### Point defects in crystals that contain aluminium: calculated change in volume per atom and distance to the site's neighbours

For 7 point defects in crystals that contain aluminium, the following table gives the change in volume per atom and distance to the site's neighbours. These values come from calculations with GFN1-xTB, carried out in tblite 0.8.0.

```json
[
  {"crystal": "Al3Ga2As3P2", "crystal structure": "Cm", "defect": "11.1% Si", "change in volume (%)": 1.4, "mean distance to neighbours (Å)": 2.347},
  {"crystal": "Al3AsP2", "crystal structure": "Cm", "defect": "25% S", "change in volume (%)": 2.6, "mean distance to neighbours (Å)": 2.394},
  {"crystal": "Al3As2P", "crystal structure": "I-4m2", "defect": "Ga-doped, cell of 30 atoms", "change in volume (%)": 0.5, "mean distance to neighbours (Å)": 2.488},
  {"crystal": "Al4As3P", "crystal structure": "Amm2", "defect": "Sn-doped, cell of 32 atoms", "change in volume (%)": 1.8, "mean distance to neighbours (Å)": 2.540},
  {"crystal": "Al2Ga3As5", "crystal structure": "Imm2", "defect": "Zn-doped, cell of 30 atoms", "change in volume (%)": 0.1, "mean distance to neighbours (Å)": 2.542},
  {"crystal": "Al2InP3", "crystal structure": "P3m1", "defect": "Sn-doped, cell of 24 atoms", "change in volume (%)": 0.0, "mean distance to neighbours (Å)": 2.590},
  {"crystal": "AlP", "crystal structure": "zinc blende", "defect": "Sb-doped, cell of 54 atoms", "change in volume (%)": 0.4, "mean distance to neighbours (Å)": 2.597}
]
```

As a tendency, the crystals whose distance to the site's neighbours is larger show a smaller change in volume per atom, even if a few do not fit. Al3AsP2 with 25% S and Al3Ga2As3P2 with 11.1% Si run against this tendency. Al3AsP2 with 25% S has the larger distance to the site's neighbours (2.394 Å against 2.347 Å), while its change in volume per atom of 2.6 % is larger than the 1.4 % of Al3Ga2As3P2 with 11.1% Si. Although Sn-doped Al4As3P and Zn-doped Al2Ga3As5 hardly differ in distance to the site's neighbours (2.540 Å and 2.542 Å), they are clearly apart in change in volume per atom, the values being 1.8 % for Sn-doped Al4As3P and 0.1 % for Zn-doped Al2Ga3As5.